Calculated Poisson's ratio, longitudinal speed of sound and transverse speed of sound of crystals of three elements

The table below lists the Poisson's ratio, longitudinal speed of sound and transverse speed of sound of 6 crystals of three elements, all calculated with PBE+rVV10L in VASP.

| crystal | structure | Poisson's ratio | longitudinal speed of sound (km/s) | transverse speed of sound (km/s) |
|---|---|---|---|---|
| Ga2AsP | P-4m2 | 0.24 | 5.4 | 3.14 |
| Sc3GaGe | Pm-3m | 0.24 | 5.5 | 3.20 |
| Zn2TeSe | P3m1 | 0.30 | 3.9 | 2.08 |
| Sc3GaSi | Pm-3m | 0.23 | 6.0 | 3.55 |
| Sc3GaC | Pm-3m | 0.17 | 7.4 | 4.67 |
| SiCO4 | F-43m | 0.33 | 11.3 | 5.68 |

Of all the crystals in the table, SiCO4 has the highest transverse speed of sound, 5.68 km/s, and Zn2TeSe the lowest, 2.08 km/s. Ranking the crystals by transverse speed of sound gives the same list as ranking them by longitudinal speed of sound, entry for entry. Consider the series Sc3GaC 4.67 km/s, Sc3GaSi 3.55 km/s, Sc3GaGe 3.20 km/s. One element is replaced by the next one down its group, and each time the transverse speed of sound decreases.